# Debye temperature and elastic constant C33 for a set of crystals that contain germanium

Using UPET at the PET-OMAD-S level, we obtained the Debye temperature and elastic constant C33 of 17 crystals that contain germanium, as listed below.

| crystal | structure | elastic Debye temperature (K) | C33 (GPa) |
|---|---|---|---|
| GeO2 | I-42d | 307 | 46 |
| GePb5C4 | R3m | 197 | 105 |
| Ta4V6SiGe | P-3m1 | 367 | 328 |
| MgCdGe2O6 | R3 | 532 | 233 |
| Ge2Pb | P-3m1 | 187 | 87 |
| Si7Ge8Sn | P-4m2 | 367 | 112 |
| Ge5SnPb4 | I-4 | 154 | 54 |
| Ta6AlGeC4 | P-6m2 | 411 | 320 |
| W3Ge4 | I4/mmm | 418 | 348 |
| SiGe | R-3m | 406 | 152 |
| Si2Ge3SnN8 | R-3m | 824 | 517 |
| Ge2TeS | R-3m | 317 | 104 |
| Ge5Sn7 | P3m1 | 204 | 90 |
| VWSi2Ge2 | P4/mmm | 543 | 394 |
| Si14GeSn | P-42m | 475 | 126 |
| Ge4SnC | I-4m2 | 286 | 119 |
| Si3Ge9Sn4 | P3m1 | 280 | 116 |

A higher Debye temperature is, for most entries, accompanied by a higher elastic constant C33. Exceptions do occur. GeO2 has a higher Debye temperature than GePb5C4 (307 K against 197 K), yet its elastic constant C33 is lower (46 GPa against 105 GPa). The elastic constant C33 ranges from 46 GPa for GeO2 to 517 GPa for Si2Ge3SnN8.